# Status of the density, lattice parameter b and lattice parameter c calculations for crystals of space group P2_12_12

So far I have finished 12 crystals of space group P2_12_12. The table shows their density, lattice parameter b and lattice parameter c, all calculated with PET-OMat-S in UPET.

```
crystal  density (g/cm³)  b (Å)  c (Å)
ZrTiS4              3.51   6.23   7.21
FeSeS               6.09   5.61   7.00
FeRuSb4             8.49   6.59   6.45
WMoC               12.84   5.23   6.06
OsAsP              10.11   6.12   5.98
HfNbO4              7.49   5.29   5.81
HfSnO4              8.07   5.25   5.80
ZrHfO4              7.34   5.27   5.80
ZrTiO4              4.84   5.13   5.70
HfTiO4              7.02   5.12   5.68
HfVO4               7.15   5.13   5.62
SiGeO4              5.25   4.68   5.26
```

Among these results, SiGeO4 has the smallest lattice parameter b (4.68 Å) and FeRuSb4 the largest lattice parameter b (6.59 Å). I see a general tendency for a larger lattice parameter c to go with a larger lattice parameter b. The trend does not hold for WMoC and HfNbO4. Although the lattice parameter c of WMoC is larger (6.06 Å compared with 5.81 Å), its lattice parameter b of 5.23 Å is smaller than the 5.29 Å of HfNbO4. The mean lattice parameter b differs between the two groups, at 5.12 Å for the 7 crystals that contain oxygen and 5.96 Å for all others.